### Mean nearest-neighbour distance and surface energy of films with (110) faces

For 10 films with (110) faces I calculated mean nearest-neighbour distance and surface energy with MACE-MPA-0. The runs were done in MACE 0.3.16, and the results are in the table.

| crystal | crystal structure | film | mean nearest-neighbour distance (Å) | surface energy (J/m²) |
|---|---|---|---|---|
| GaAs(110) | zinc blende | 22.0 Å | 2.48 | 0.569 |
| TiTaNbC3(110) | I4mm | 6.7 Å | 2.15 | 1.958 |
| NaTl(110) | CsCl type | 16.3 Å | 3.36 | 0.255 |
| TaNbC2(110) | P4/mmm | 6.6 Å | 2.18 | 1.810 |
| RuSi(110) | CsCl type | 12.5 Å | 2.50 | 1.675 |
| CoRu(110) | P4/mmm | 7.2 Å | 2.47 | 2.446 |
| AlFeCo2(110) | P4/mmm | 6.1 Å | 2.43 | 2.125 |
| AlAs(110) | zinc blende | 16.1 Å | 2.46 | 0.653 |
| TiO2(110) | I4_1/amd | 6.7 Å | 1.87 | 1.169 |
| InAlN2(110) | P4/mmm | 6.6 Å | 2.11 | 0.491 |

- The mean nearest-neighbour distance of NaTl(110) is the largest in the set (3.36 Å), and that of TiO2(110) is the smallest (1.87 Å).
- There is no discernible trend of surface energy with mean nearest-neighbour distance among these entries.
- The mean nearest-neighbour distance of TiTaNbC3(110) (2.15 Å) is close to that of InAlN2(110) (2.11 Å). Their surface energy values, 1.958 J/m² and 0.491 J/m², are not.